# Computed Poisson's ratio, elastic constant C12 and longitudinal speed of sound of crystals that contain gallium

The table below lists the Poisson's ratio, elastic constant C12 and longitudinal speed of sound of 12 crystals that contain gallium, calculated with PET-OMAD-S+D3(BJ) in UPET.

| crystal | structure | Poisson's ratio | C12 (GPa) | longitudinal speed of sound (km/s) |
|---|---|---|---|---|
| Ga4SbAs2P | P-42m | 0.27 | 50.5 | 4.703 |
| Y2Al2Ga3N7 | R3m | 0.27 | 146.4 | 7.627 |
| Ga3AlN4 | P3m1 | 0.27 | 137.5 | 7.734 |
| Ga5As4P | R3m | 0.27 | 47.4 | 4.883 |
| AlGa3P4 | P-4m2 | 0.28 | 35.4 | 6.156 |
| AlGa2Sb3 | I-4m2 | 0.28 | 23.6 | 4.129 |
| Ga4InP5 | I-4m2 | 0.28 | 34.8 | 5.527 |
| Ga4InN5 | I-4m2 | 0.29 | 66.8 | 6.684 |
| AlGaInP3 | P3m1 | 0.30 | 53.6 | 5.686 |
| GaInSb2 | P-4m2 | 0.30 | 23.2 | 3.727 |
| GaInP2 | P-4m2 | 0.31 | 37.4 | 5.137 |
| YScGa2N4 | R-3m | 0.33 | 158.2 | 6.986 |

A higher longitudinal speed of sound mostly went together with a higher elastic constant C12. The trend did not hold for AlGa3P4 compared with Ga4SbAs2P. Although AlGa3P4 had the higher longitudinal speed of sound (6.156 km/s versus 4.703 km/s), its elastic constant C12 (35.4 GPa) was lower than that of Ga4SbAs2P (50.5 GPa). The elastic constant C12 was highest for YScGa2N4 (158.2 GPa) and lowest for GaInSb2 (23.2 GPa).